The minimum direct gap, electron affinity and ionisation energy of 13 films with (11-20) faces were obtained from HSEsol calculations performed with VASP and are collected in the table. The crystal structures had been relaxed beforehand with PBE.

| crystal | crystal structure | film | minimum direct gap (eV) | electron affinity (eV) | ionisation energy (eV) |
|---|---|---|---|---|---|
| BN(11-20) | wurtzite | 5.1 Å | 5.306 | 2.20 | 7.50 |
| CuAgCl2(11-20) | P3m1 | 3.9 Å | 2.957 | 3.37 | 6.32 |
| ZnCdTe2(11-20) | P3m1 | 4.5 Å | 3.170 | 3.04 | 6.21 |
| Al5AsP4(11-20) | R3m | 7.9 Å | 2.216 | 4.16 | 6.16 |
| Al2InP3(11-20) | P3m1 | 8.0 Å | 2.284 | 4.00 | 6.08 |
| Al2PN(11-20) | P3m1 | 5.2 Å | 2.422 | 3.71 | 5.94 |
| Al2InP2N(11-20) | P3m1 | 7.5 Å | 1.858 | 3.92 | 5.78 |
| SiGe(11-20) | P-3m1 | 5.9 Å, H-capped | 2.960 | 2.96 | 5.54 |
| Al2GaSbAs2(11-20) | P3m1 | 8.4 Å | 1.868 | 3.98 | 5.51 |
| GaInSb2(11-20) | R3m | 4.5 Å | 1.848 | 3.72 | 5.31 |
| SnPbTeS(11-20) | R3m | 4.4 Å | 1.923 | 3.41 | 5.21 |
| Cd2Si2BiAs3(11-20) | – | 8 Å, Bi at the surface | 0.912 | 4.13 | 4.81 |
| BaYbPBr(11-20) | R3m | 8.9 Å | 1.848 | 2.03 | 3.85 |

A higher ionisation energy is, in most cases, accompanied by a larger minimum direct gap. Not every pair fits. For Al5AsP4(11-20) the ionisation energy is 6.16 eV and the minimum direct gap is 2.216 eV. For SiGe(11-20) they are 5.54 eV and 2.960 eV. The minimum direct gap of Al5AsP4(11-20) is smaller, although its ionisation energy is higher.